## Lattice parameter c, Poisson's ratio, elastic constant C13 and density for a set of crystals of space group P3m1 that contain hydrogen

Calculations with PBEsol in GPAW were carried out for 6 crystals of space group P3m1 that contain hydrogen, and the resulting lattice parameter c, Poisson's ratio, elastic constant C13 and density are tabulated below.

| crystal | c (Å) | Poisson's ratio | C13 (GPa) | density (g/cm³) |
|---|---|---|---|---|
| BaGaGeH | 5.097 | 0.190 | 26.3 | 5.638 |
| SrGaGeH | 4.887 | 0.185 | 23.0 | 5.112 |
| CsTiTlH6 | 5.235 | 0.244 | 13.2 | 4.950 |
| SrAlSnH | 4.968 | 0.197 | 20.4 | 4.517 |
| SrAlGeH | 4.842 | 0.186 | 23.6 | 4.147 |
| SrAlSiH | 4.810 | 0.189 | 25.4 | 3.231 |

Crystals with a higher Poisson's ratio are generally found to have a larger lattice parameter c as well, although the trend is not followed in every case. An exception to this is found in SrAlSiH and SrGaGeH. The Poisson's ratio of SrAlSiH is higher (0.189 against 0.185), yet its lattice parameter c is smaller, at 4.810 Å compared with 4.887 Å. For SrAlSiH 0.189, SrAlGeH 0.186, SrAlSnH 0.197, the Poisson's ratio does not change in one direction as the varied element moves down its group.